### Point defects in crystals that contain gallium: maximum gap near the Fermi level, change in volume per atom and maximum atomic spin moment

Values of maximum gap near the Fermi level, change in volume per atom and maximum atomic spin moment were computed with PBEsol in the unnamed code for 7 point defects in crystals that contain gallium. They are listed below.

```json
[
  {"crystal": "ZnAlGaO4", "crystal structure": "Imma", "defect": "Li-doped, cell of 28 atoms", "max. gap near the Fermi level (eV)": 3.5, "change in volume (%)": -0.511, "max. spin moment of an atom (μB)": 0.10},
  {"crystal": "GaInO3", "crystal structure": "P6_3/mmc", "defect": "Ni-doped, cell of 40 atoms", "max. gap near the Fermi level (eV)": 0.3, "change in volume (%)": -0.462, "max. spin moment of an atom (μB)": 0.72},
  {"crystal": "Na2GaCoO4", "crystal structure": "C2/m", "defect": "N-doped, cell of 32 atoms", "max. gap near the Fermi level (eV)": 0.6, "change in volume (%)": 0.460, "max. spin moment of an atom (μB)": 0.30},
  {"crystal": "GaP", "crystal structure": "wurtzite", "defect": "6.25% Se", "max. gap near the Fermi level (eV)": 0.5, "change in volume (%)": 1.673, "max. spin moment of an atom (μB)": 0.22},
  {"crystal": "AlGa2InO6", "crystal structure": "R3", "defect": "Cd-doped, cell of 40 atoms", "max. gap near the Fermi level (eV)": 2.0, "change in volume (%)": 2.610, "max. spin moment of an atom (μB)": 0.12},
  {"crystal": "Al2GaInN4", "crystal structure": "P-42m", "defect": "Si-doped, cell of 32 atoms", "max. gap near the Fermi level (eV)": 0.8, "change in volume (%)": 4.745, "max. spin moment of an atom (μB)": 0.15},
  {"crystal": "AlGaO3", "crystal structure": "R3c", "defect": "Pb-doped, cell of 40 atoms", "max. gap near the Fermi level (eV)": 2.0, "change in volume (%)": 4.964, "max. spin moment of an atom (μB)": 0.12}
]
```

With 3.5 eV, Li-doped ZnAlGaO4 has the largest maximum gap near the Fermi level in the table, while Ni-doped GaInO3 has the smallest, 0.3 eV. For most crystals in the table, a larger maximum atomic spin moment corresponds to a smaller maximum gap near the Fermi level. This does not hold for N-doped Na2GaCoO4 and GaP with 6.25% Se: N-doped Na2GaCoO4 has the larger maximum atomic spin moment of the two, 0.30 μB compared with 0.22 μB, while its maximum gap near the Fermi level of 0.6 eV is larger than the 0.5 eV of GaP with 6.25% Se. The mean maximum gap near the Fermi level is 2.1 eV for the 4 crystals that contain aluminium and 0.5 eV for all other crystals in the table.